Listed below are 17 crystals of two elements with their density of states near the Fermi level and volume per atom. All values were calculated with vdW-DF-C09, using SIESTA 5.4.2.

| crystal | DOS within 0.2 eV of the Fermi level (states/eV per atom) | volume per atom (Å³) |
|---|---|---|
| AlB2 (P6/mmm) | 0.124 | 8.64 |
| NbN (rock salt) | 0.492 | 10.65 |
| VRu3 (Cu3Au type) | 1.160 | 13.37 |
| Ge3N2 (R3m) | 0.242 | 13.71 |
| CuAg2 (I4/mcm) | 0.304 | 15.42 |
| In2Pd3 (R-3m) | 0.389 | 17.08 |
| Al2Ir (P4/mmm) | 0.315 | 17.20 |
| ScAg4 (I4/m) | 0.351 | 17.25 |
| InAg3 (Cu3Au type) | 0.290 | 17.80 |
| CaPd2 (cubic Laves) | 0.535 | 18.21 |
| ScSe (rock salt) | 0.597 | 19.97 |
| YGa2 (P6/mmm) | 0.438 | 20.37 |
| CaSi2 (CdI2 type) | 0.183 | 21.16 |
| LaIn3 (Cu3Au type) | 0.481 | 26.36 |
| NbTe2 (P6_3/mmc) | 1.045 | 26.60 |
| Ga2Te3 (R-3m) | 0.335 | 26.84 |
| Ge5Sn3 (R3m) | 0.118 | 28.08 |

At the top of the range in volume per atom stands Ge5Sn3, with 28.08 Å³. At the bottom stands AlB2, with 8.64 Å³. The volume per atom and the density of states near the Fermi level show no obvious connection here. NbTe2 (26.60 Å³) and Ga2Te3 (26.84 Å³) are close in volume per atom, yet their density of states near the Fermi level values, 1.045 states/eV per atom and 0.335 states/eV per atom, differ clearly.